# Table of effective hole mass and minimum direct gap for crystals that contain lead

Below are the effective hole mass and minimum direct gap of 6 crystals that contain lead. All values come from calculations with PBEsol in PySCF. The crystal structures were relaxed beforehand with PBE.

| crystal | structure | hole mass (mₑ) | minimum direct gap (eV) |
|---|---|---|---|
| Ge2PbTe3 | P-3m1 | 0.1 | 0.51 |
| CdPb5Se2S4 | C2/m | 0.2 | 0.81 |
| CdPbSe2 | Pmn2_1 | 0.5 | 1.17 |
| HfTiPb2O6 | P4mm | 0.5 | 2.68 |
| Pb2SeS | R3m | 0.5 | 1.41 |
| HfTiPb2O6 | R3m | 0.6 | 2.68 |

Among the crystals, 3 contain selenium. Their mean minimum direct gap is 1.13 eV, while the other crystals have a mean of 1.96 eV. As a tendency, a larger minimum direct gap goes with a larger effective hole mass. A few crystals may depart from it.